### Crystals that contain nitrogen: density and volume per atom

We report here the density and volume per atom of 8 crystals that contain nitrogen. Each value comes from a PBEsol calculation run in the unnamed plane-wave code.

```
crystal	density (g/cm³)	volume per atom (Å³)
Sc3InN4 (Cmmm)	5.51	11.51
Sc3AlN (Pm-3m)	3.50	16.70
TiTaNbCN2 (Pm)	9.02	11.09
LuYSc8Ga2N12 (C2/m)	5.66	11.39
ScTaN2 (P6_3/mmc)	10.00	10.54
Ga2AsN (F-43m)	5.58	16.98
Mg2SiSnN4 (Pm)	4.24	12.31
Ti3MoN4 (Pmmm)	6.52	9.42
```

The density and the volume per atom tend to move in opposite directions: a higher density usually comes with a smaller volume per atom. Not every pair follows the rule. For Ga2AsN the density is 5.58 g/cm³ and for Mg2SiSnN4 it is 4.24 g/cm³, yet the volume per atom of Ga2AsN (16.98 Å³) is larger than that of Mg2SiSnN4 (12.31 Å³). Ga2AsN is denser than Mg2SiSnN4 even though its volume per atom is larger. The reason is that its atoms are heavier on average, at 57.09 u against 31.43 u, and density is the mean atomic mass divided by the volume per atom.